### A table of films that contain lanthanum with their work function, surface energy and mean nearest-neighbour distance

We calculated the work function, surface energy and mean nearest-neighbour distance for 13 films that contain lanthanum with PBE in Quantum ESPRESSO. The results are given in the table.

| crystal | crystal structure | film | work function (eV) | surface energy (J/m²) | mean nearest-neighbour distance (Å) |
|---|---|---|---|---|---|
| BaLaBi(010) | Imm2 | 10.4 Å | 2.450 | 0.41 | 3.453 |
| LaSb(001) | rock salt | 9.8 Å | 3.697 | 0.49 | 3.226 |
| LaPb3(111) | Cu3Au type | 5.7 Å | 3.409 | 0.51 | 3.420 |
| LaY3P4(100) | I4/mmm | 8.7 Å | 3.696 | 0.66 | 2.816 |
| LaIn3(111) | Cu3Au type | 5.5 Å | 3.356 | 0.69 | 3.104 |
| La2Au2SnAs(11-20) | P-6m2 | 9.4 Å | 3.754 | 0.73 | 2.825 |
| LaNiBN(001) | P4/nmm | 14.9 Å | 2.253 | 0.82 | 1.914 |
| La3ScIn2(10-10) | P-3m1 | 14.4 Å | 3.251 | 0.86 | 3.263 |
| LaCuAg(11-20) | P-6m2 | 4.6 Å | 3.700 | 0.95 | 2.830 |
| LaRhGe3(100) | I4mm | 4.5 Å | 4.210 | 0.97 | 2.630 |
| LaNiSi(110) | I4_1md | 7.4 Å | 3.405 | 1.12 | 2.507 |
| La2AlPtSi2(100) | Imm2 | 4.3 Å | 2.826 | 1.15 | 2.647 |
| LaNi2P2(100) | I4/mmm | 8.0 Å | 3.881 | 1.18 | 2.366 |

In this table, the surface energy and the work function showed no clear relation to each other. In this set, the work function ranged from 2.253 eV for LaNiBN(001) to 4.210 eV for LaRhGe3(100).